The table below lists the surface energy and mean nearest-neighbour distance of 8 films that contain indium, as calculated with PET-MAD-S 1.6 in UPET 0.3.1.

| crystal | crystal structure | film | surface energy (J/m²) | mean nearest-neighbour distance (Å) |
|---|---|---|---|---|
| GaIn3Te4(100) | I-42m | 8.3 Å | 0.16 | 2.8556 |
| AgInTe2(11-20) | R3m | 9.3 Å | 0.20 | 2.7482 |
| InAuSb2(11-20) | R3m | 9.0 Å | 0.39 | 2.6893 |
| Al2InSb3(11-20) | P3m1 | 8.9 Å | 0.57 | 2.6814 |
| Al2InAsP2(11-20) | P3m1 | 4.0 Å | 0.67 | 2.3540 |
| In2CS(11-20) | R3m | 3.8 Å | 0.72 | 2.1972 |
| InN(110) | zinc blende | 7.1 Å | 1.49 | 2.0997 |
| ScAlInN3(11-20) | P3m1 | 6.2 Å | 2.17 | 2.0009 |

If the crystals are sorted by surface energy, they fall in exactly the reverse order of that obtained by sorting them by mean nearest-neighbour distance, without exception. The largest mean nearest-neighbour distance in the table belongs to GaIn3Te4(100) (2.8556 Å), the smallest to ScAlInN3(11-20) (2.0009 Å).